## Elemental crystals: Fermi velocity and volume per atom

This data set lists the Fermi velocity and volume per atom of 8 elemental crystals, all calculated with rVV10 in VASP 6.6.1.

```
crystal      mean Fermi velocity (×10⁵ m/s)  volume per atom (Å³)
Fe (fcc)                                3.8                 10.73
Fe (bcc)                                3.9                 11.45
Rh (fcc)                                5.6                 14.46
Ir (fcc)                                7.3                 15.06
Al (hcp)                               14.7                 16.48
Ag (hcp)                               13.2                 18.20
Ta (P6/mmm)                             4.5                 19.06
Te (Pm-3m)                             15.3                 34.07
```

The largest volume per atom in the table belongs to Te, at 34.07 Å³. The smallest belongs to Fe (fcc), at 10.73 Å³. In most cases, a crystal whose volume per atom is larger also has a Fermi velocity that is higher, although there are exceptions. Not every pair follows the trend. Ta, whose volume per atom is larger than that of Ir (19.06 Å³ versus 15.06 Å³), has a Fermi velocity of 4.5 ×10⁵ m/s, which is lower than the 7.3 ×10⁵ m/s found for Ir.